Each row of the table is one of 9 point defects in crystals that contain niobium. The change in volume per atom, distance to the site's neighbours and substitution energy are given for each. The calculations used MACE-MPA-0 and were run in MACE 0.3.16.

```
crystal     crystal structure                      defect  change in volume (%)  mean distance to neighbours (Å)  substitution energy (eV)
TiNbCo4                 F-43m  Ru-doped, cell of 24 atoms                   1.5                           2.4468                      0.07
Nb3Au                   Pm-3n  Ni-doped, cell of 32 atoms                  -1.1                           2.8725                      0.23
ScNbCo2Sb2                R3m  Hf-doped, cell of 24 atoms                  -0.1                           2.8485                      0.41
NbWSiC                   Pmm2  Ga-doped, cell of 32 atoms                   0.5                           2.7658                      0.42
Ti2NbAlC2                P3m1   W-doped, cell of 48 atoms                  -0.6                           2.2126                      1.07
TaNb2CN2                 I4mm   S-doped, cell of 30 atoms                   3.4                           2.5132                      1.10
Ta4NbC5                  C2/m   W-doped, cell of 30 atoms                  -0.3                           2.2331                      1.50
TaNbN2                    P-6   C-doped, cell of 36 atoms                   0.3                           2.1474                      1.85
NbGaO4                   C2/m   S-doped, cell of 36 atoms                   2.7                           2.2491                      4.04
```

Now compare substitution energy and distance to the site's neighbours. Crystals with a higher substitution energy mostly have a smaller distance to the site's neighbours. This is a tendency, not a strict rule. The trend does not hold for every pair. Compare Hf-doped ScNbCo2Sb2 with Ru-doped TiNbCo4. The substitution energy of Hf-doped ScNbCo2Sb2 is 0.41 eV, that of Ru-doped TiNbCo4 is 0.07 eV. But the distance to the site's neighbours of Hf-doped ScNbCo2Sb2 is larger, at 2.8485 Å against 2.4468 Å. For Ni-doped Nb3Au the distance to the site's neighbours is 2.8725 Å. No crystal in the table goes above that. For C-doped TaNbN2 it is 2.1474 Å, and none goes below.

These are neutral defects. Their energies are given for atoms exchanged with the pure elements.